### Change in volume per atom and distance to the site's neighbours of point defects in crystals that contain indium

For 15 point defects in crystals that contain indium, the table gives the change in volume per atom and distance to the site's neighbours as obtained from PBE calculations carried out with VASP 6.6.1.

| crystal | crystal structure | defect | change in volume (%) | mean distance to neighbours (Å) |
|---|---|---|---|---|
| Ga2InN3 | R3 | Al-doped, cell of 24 atoms | -3.58 | 1.9118 |
| InAg6Sn | P4/mmm | Zn-doped, cell of 32 atoms | -1.37 | 2.9387 |
| Sc3Al2InN6 | P3m1 | Fe-doped, cell of 36 atoms | -1.26 | 1.9700 |
| GaIn4Sb3As2 | R3m | Mg-doped, cell of 30 atoms | -1.01 | 2.7146 |
| AlGaInSb3 | P3m1 | Zn-doped, +1% biaxial strain in the (0001) plane, cell of 24 atoms | -0.69 | 2.6808 |
| GaInP2 | R3m | 14.3% Zn | -0.47 | 2.4237 |
| GaInAsP | Pmm2 | Zn-doped, −1% biaxial strain in the (100) plane, cell of 32 atoms | -0.15 | 2.4424 |
| Al2In4Sb3P3 | Cm | 16.7% Ge | 0.16 | 2.7412 |
| GaInO3 | R-3 | Zn-doped, cell of 40 atoms | 0.52 | 2.1098 |
| GaIn3N4 | P-43m | 6.25% C | 0.54 | 2.1399 |
| AlIn3BiSb3 | R3m | Ge-doped, cell of 32 atoms | 0.65 | 2.8237 |
| Ga2In2SbAs3 | R3m | 12.5% Sn | 2.08 | 2.7783 |
| Sc3AlInN5 | I4mm | 20% C | 2.53 | 2.3359 |
| AlInS3 | R-3 | Hg-doped, cell of 30 atoms | 2.66 | 2.6650 |
| InCuO2 | R-3m | Pb-doped, cell of 28 atoms | 3.40 | 2.3430 |

No clear trend links the change in volume per atom to the distance to the site's neighbours among the entries listed.